Calculated elastic constant C44, elastic constant C13 and mean nearest-neighbour distance of crystals of two elements

The table below gathers 11 crystals of two elements and gives their elastic constant C44, elastic constant C13 and mean nearest-neighbour distance, all calculated with r2SCAN+rVV10 in VASP 6.6.1.

| crystal | structure | C44 (GPa) | C13 (GPa) | mean nearest-neighbour distance (Å) |
|---|---|---|---|---|
| ZrSe2 | CdI2 type | 11 | 8.9 | 2.6935 |
| TaSi2 | I4/mmm | 203 | 108.0 | 2.6706 |
| ScS | NiAs type | 90 | 77.7 | 2.6214 |
| TaSi2 | P6_222 | 150 | 93.2 | 2.5647 |
| MoSi2 | P6_222 | 158 | 131.3 | 2.5531 |
| CrSi2 | P6_422 | 172 | 116.2 | 2.4500 |
| Si7Sn | I-42m | 73 | 59.2 | 2.3783 |
| HgO | P3_221 | 17 | 38.2 | 2.0678 |
| BP | P6_3/mmc | 7 | −0.9 | 1.8471 |
| BP | R3m | 5 | −1.0 | 1.8471 |
| HC | P-3m1 | 6 | 3.6 | 1.1068 |

Broadly speaking, a higher elastic constant C44 goes hand in hand with a higher elastic constant C13 in this table. TaSi2 (I4/mmm) and MoSi2 go against the tendency: TaSi2 (I4/mmm) has the higher elastic constant C44 of the two (203 GPa against 158 GPa), while its elastic constant C13 is lower (108.0 GPa against 131.3 GPa). BP (R3m) has the lowest elastic constant C44 in the table (5 GPa), and TaSi2 (I4/mmm) the highest (203 GPa).